**Computed work function, density of states near the Fermi level and maximum atomic spin moment: films with (100) faces**

In this example we computed the work function, density of states near the Fermi level and maximum atomic spin moment of 10 films with (100) faces. Every calculation used PBE and was run in GPAW.

| crystal | crystal structure | film | work function (eV) | DOS within 0.2 eV of the Fermi level (states/eV per atom) | max. spin moment of an atom (μB) |
|---|---|---|---|---|---|
| CrFeBP(100) | Pmn2_1 | 3.4 Å | 4.8 | 0.8 | 1.9 |
| Al2CoNi(100) | I4/mmm | 6.1 Å | 4.8 | 0.6 | 0.0 |
| Ni5Pt(100) | Cmmm | 3.6 Å | 5.1 | 1.6 | 0.8 |
| FeMoAs2(100) | Pmn2_1 | 6.7 Å | 4.5 | 0.8 | 2.3 |
| FeCoNi(100) | I4mm | 3.7 Å | 4.3 | 1.2 | 2.9 |
| FeNi3(100) | I4/mmm | 7.1 Å | 4.7 | 1.1 | 3.0 |
| MgMn2Ir(100) | Ama2 | 6.7 Å | 4.2 | 1.0 | 3.6 |
| Mn2Al5(100) | P4/mbm | 4.4 Å | 4.1 | 0.7 | 2.7 |
| MnP(100) | – | 8 Å, P at the surface | 4.8 | 0.7 | 2.4 |
| FeCo(100) | C2/m | 12.7 Å | 4.0 | 0.9 | 2.9 |

The work function was largest for Ni5Pt(100) at 5.1 eV and smallest for FeCo(100) at 4.0 eV. The work function and the maximum atomic spin moment tended to move in opposite directions. Crystals whose work function was larger mostly had a maximum atomic spin moment that was smaller.

The trend did not hold for every pair. FeNi3(100) had the larger work function (4.7 eV against 4.1 eV), yet its maximum atomic spin moment (3.0 μB) was larger than that of Mn2Al5(100) (2.7 μB). MgMn2Ir(100) was also an exception: its work function was larger than that of FeCo(100) (4.2 eV against 4.0 eV), yet its maximum atomic spin moment was larger (3.6 μB against 2.9 μB).